# Calculated density of states near the Fermi level, volume per atom and Fermi velocity of crystals that contain tungsten

The density of states near the Fermi level, volume per atom and Fermi velocity of 7 crystals that contain tungsten are listed below. They were computed with SIESTA, using PBEsol.

```
crystal  structure  DOS within 0.2 eV of the Fermi level (states/eV per atom)  volume per atom (Å³)  mean Fermi velocity (×10⁵ m/s)
HfWCN         P3m1                                                        0.4                  11.1                             3.7
TaW3        P4/mmm                                                        0.4                  16.2                             7.7
WN        wurtzite                                                        0.7                  11.6                             4.1
VWN2          Imm2                                                        0.5                   9.3                             4.1
WGe2        I4/mmm                                                        0.3                  15.1                             4.7
TaWGe         P3m1                                                        0.5                  17.1                             4.7
RuW3          P2/m                                                        0.8                  15.3                             4.5
```

At the top of the range in volume per atom stands TaWGe, with 17.1 Å³. At the bottom stands VWN2, with 9.3 Å³. As a tendency, the volume per atom is larger in crystals whose Fermi velocity is higher. This does not hold for every pair. The tendency fails for TaW3 and TaWGe. Of the two, TaW3 has the higher Fermi velocity, with 7.7 ×10⁵ m/s against 4.7 ×10⁵ m/s. But the volume per atom of TaW3 is smaller: 16.2 Å³ against 17.1 Å³. Among the crystals, 3 contain nitrogen. Their mean volume per atom is 10.7 Å³, against 15.9 Å³ for the rest.